Crystals of four elements: elastic constant C13, elastic constant C44 and Poisson's ratio

For 10 crystals of four elements, elastic constant C13, elastic constant C44 and Poisson's ratio were calculated with BEEF-vdW, using VASP 6.6.1. The table gives the results.

| crystal | structure | C13 (GPa) | C44 (GPa) | Poisson's ratio |
|---|---|---|---|---|
| Ca6SiGeO2 | P4/mmm | 23.6 | 49 | 0.162 |
| GaBAsP | R3m | 35.5 | 63 | 0.194 |
| BaYSe2F | P4/mmm | 14.9 | 19 | 0.259 |
| MgSnPbTe3 | P3m1 | 27.6 | 27 | 0.270 |
| Al4Co2AgRu | I4/mmm | 125.5 | 103 | 0.271 |
| CaBiAsO6 | P312 | 42.0 | 36 | 0.283 |
| BaBiAsO6 | P312 | 41.0 | 30 | 0.304 |
| MgSn3C4N8 | R-3m | 49.3 | 18 | 0.331 |
| Mg2AlAgSe4 | I-42m | 39.6 | 24 | 0.338 |
| MgZn3C4N8 | R-3m | 63.1 | 14 | 0.351 |

Crystals with a higher Poisson's ratio mostly have a higher elastic constant C13 as well. The tendency does not always hold. For Mg2AlAgSe4, the Poisson's ratio is higher than for Al4Co2AgRu (0.338 against 0.271), and still its elastic constant C13 is lower (39.6 GPa against 125.5 GPa). 125.5 GPa for Al4Co2AgRu is the highest elastic constant C13 listed. The lowest is 14.9 GPa, for BaYSe2F.